We ran LDA calculations in SIESTA 5.4.2 for 10 sheets that contain zirconium, and the table gives their mean nearest-neighbour distance and minimum direct gap.

<table>
<tr><th>crystal</th><th>form</th><th>mean nearest-neighbour distance (Å)</th><th>minimum direct gap (eV)</th></tr>
<tr><td>ZrSe2</td><td>4 layers</td><td>2.67</td><td>1.0</td></tr>
<tr><td>ZrHfSe4</td><td>2 layers</td><td>2.65</td><td>0.3</td></tr>
<tr><td>Zr2As2BrCl</td><td>single layer</td><td>2.64</td><td>1.1</td></tr>
<tr><td>Zr3Se5S</td><td>single layer</td><td>2.62</td><td>0.6</td></tr>
<tr><td>Zr3TeSeS4</td><td>single layer</td><td>2.58</td><td>1.0</td></tr>
<tr><td>ZrHfP2Cl2</td><td>single layer</td><td>2.53</td><td>1.9</td></tr>
<tr><td>ZrHfS4</td><td>4 layers</td><td>2.52</td><td>0.7</td></tr>
<tr><td>ZrTiP2Cl2</td><td>single layer</td><td>2.45</td><td>1.5</td></tr>
<tr><td>Zr2BrN2Cl</td><td>2 layers</td><td>2.34</td><td>1.7</td></tr>
<tr><td>ZrNCl</td><td>single layer</td><td>2.31</td><td>2.1</td></tr>
</table>

ZrNCl tops the table in minimum direct gap with 2.1 eV, while ZrHfSe4 comes last with 0.3 eV. The mean nearest-neighbour distance and the minimum direct gap tend to move in opposite directions: a larger mean nearest-neighbour distance usually comes with a smaller minimum direct gap. Zr2As2BrCl and ZrHfS4 go against this. The mean nearest-neighbour distance is 2.64 Å for Zr2As2BrCl and 2.52 Å for ZrHfS4, while the minimum direct gap is 1.1 eV for Zr2As2BrCl and 0.7 eV for ZrHfS4, so Zr2As2BrCl has the larger minimum direct gap despite its larger mean nearest-neighbour distance. The mean nearest-neighbour distance hardly differs between ZrHfSe4 and Zr2As2BrCl, at 2.65 Å and 2.64 Å, while the minimum direct gap is 0.3 eV for ZrHfSe4 and 1.1 eV for Zr2As2BrCl. Of the crystals in the table, 5 contain chlorine. Their mean minimum direct gap is 1.7 eV, and that of the others is 0.7 eV.